Here are 10 point defects in crystals that contain barium, with their maximum gap near the Fermi level and maximum atomic spin moment as calculated with HSE06 using VASP 6.6.1. Structural relaxation was done beforehand, with r2SCAN.

| crystal | crystal structure | defect | max. gap near the Fermi level (eV) | max. spin moment of an atom (μB) |
|---|---|---|---|---|
| Ba6Ni5O15 | R32 | Pd-doped, cell of 26 atoms | 2.44 | 1.700 |
| BaZrO3 | I4/mcm | Y-doped, cell of 40 atoms | 4.52 | 0.050 |
| Ba3Nb2O8 | R-3m | Sn-doped, cell of 26 atoms | 4.45 | 0.301 |
| Ba2ScTaO6 | P4/mmm | Ba vacancy, cell of 29 atoms | 1.47 | 0.318 |
| BaH2 | Pnma | La-doped, cell of 24 atoms | 3.44 | 0.098 |
| Ba2H3NO6 | P-62m | K-doped, cell of 24 atoms | 4.01 | 0.139 |
| BaAl2O4 | P6_322 | P-doped, cell of 42 atoms | 2.79 | 0.343 |
| BaTiO3 | P4mm | 12.5% Mg | 3.11 | 0.213 |
| Ba2NbFeO6 | Fm-3m | Sn-doped, cell of 40 atoms | 1.95 | 4.232 |
| Ba2LaNbO6 | C2/m | 16.7% Sn | 4.54 | 0.168 |

Looking at maximum gap near the Fermi level alone, Ba2LaNbO6 with 16.7% Sn leads with 4.54 eV, and the Ba vacancy in Ba2ScTaO6 trails with 1.47 eV. As a rule, the maximum gap near the Fermi level falls as the maximum atomic spin moment rises in this table. The tendency has exceptions, among them Pd-doped Ba6Ni5O15 and the Ba vacancy in Ba2ScTaO6. Although the maximum atomic spin moment of Pd-doped Ba6Ni5O15 is larger, at 1.700 μB against 0.318 μB, its maximum gap near the Fermi level is larger: 2.44 eV against 1.47 eV. Sn-doped Ba3Nb2O8 and La-doped BaH2 break the pattern too: Sn-doped Ba3Nb2O8 has the larger maximum atomic spin moment of the two (0.301 μB against 0.098 μB), yet its maximum gap near the Fermi level of 4.45 eV is larger than the 3.44 eV of La-doped BaH2.